# Band gap and mean nearest-neighbour distance across films that contain cadmium

The numbers below are calculated, not measured: band gap and mean nearest-neighbour distance for 9 films that contain cadmium, obtained with PBEsol in VASP.

| crystal | crystal structure | film | band gap (eV) | mean nearest-neighbour distance (Å) |
|---|---|---|---|---|
| Zn3CdO4(010) | Cm | 8.3 Å | 0.974 | 1.9530 |
| CdZnS2(11-20) | – | 8 Å, S at the surface | 2.155 | 2.3291 |
| Mg2Cd2HgS5(11-20) | R3m | 4.1 Å | 2.228 | 2.4080 |
| CdHgSeS(11-20) | P3m1 | 4.2 Å | 1.812 | 2.4782 |
| MgCdSe2(11-20) | P3m1 | 6.4 Å | 2.171 | 2.5481 |
| ZnCdTe2(11-20) | R3m | 8.9 Å | 1.598 | 2.6444 |
| CdSnSb2(11-20) | P3m1 | 9.2 Å | 0.289 | 2.7688 |
| Hf4CdPt(100) | C2/m | 11.3 Å | 0.000 | 2.7972 |
| MgCdAg2(110) | Heusler | 9.3 Å | 0.000 | 2.8352 |

There is a general tendency for the mean nearest-neighbour distance to be smaller when the band gap is larger, but it is a tendency, not a strict rule. MgCdSe2(11-20) and Zn3CdO4(010) go against the trend. The band gap is larger for MgCdSe2(11-20) (2.171 eV versus 0.974 eV), but the mean nearest-neighbour distance of MgCdSe2(11-20) (2.5481 Å) is larger than that of Zn3CdO4(010) (1.9530 Å). The mean nearest-neighbour distance ranges from 1.9530 Å for Zn3CdO4(010) up to 2.8352 Å for MgCdAg2(110).